**Table of maximum zone-centre phonon frequency without LO shift, density and minimum optical phonon frequency for crystals that contain silver**

We calculated the maximum zone-centre phonon frequency without LO shift, density and minimum optical phonon frequency of 14 crystals that contain silver with PET-MAD-S 1.6, using UPET 0.3.1, and list them in the following table. The mean atomic mass is taken from the formulas. It is not an output of the calculations.

```
crystal     structure  mean atomic mass (u)  max. phonon at Γ, no LO shift (cm⁻¹)  density (g/cm³)  min. optical phonon at Γ (cm⁻¹)
K5AgS3          P-62m                 44.39                                256.79             2.25                           −44.92
Li4AgBr5         R-3m                 53.52                                350.03             4.18                            38.46
GaInAg2O4       P-3m1                 58.03                                656.64             7.23                            26.03
K5AgSe3         P-62m                 60.03                                171.82             2.74                            34.06
AgBiF4         Pmn2_1                 65.47                                395.33             7.64                            28.35
LiAg2Ge       Heusler                 73.83                                308.32             7.60                            93.02
Ca2InAg          Amm2                 75.71                                185.35             4.41                            83.69
CdCuAg           Imma                 94.61                                271.55             9.41                           −39.37
In8CuAg3         C222                108.81                                182.06             8.31                            30.15
AgPdSnSb         P3m1                113.69                                188.82             8.51                            58.44
CsRbInAgI6      F-43m                120.25                                130.28             4.84                            27.28
CuAg5Bi2         Pmm2                127.61                                143.30            10.64                            28.34
AgBiTe2           R3m                143.01                                140.51             6.33                            11.29
Ta3AgPtW3        Pmmm                174.66                                203.27            17.50                            58.73
```

Compared across the table, density and minimum optical phonon frequency follow no evident pattern. The density of AgBiF4 (7.64 g/cm³) is close to that of LiAg2Ge (7.60 g/cm³), yet their minimum optical phonon frequency values differ clearly (28.35 cm⁻¹ and 93.02 cm⁻¹). The minimum optical phonon frequency is highest for LiAg2Ge, at 93.02 cm⁻¹, and lowest for K5AgS3, at −44.92 cm⁻¹.

In this table, imaginary phonon frequencies are listed as negative values. Any negative entry therefore means that the structure is unstable in the given form.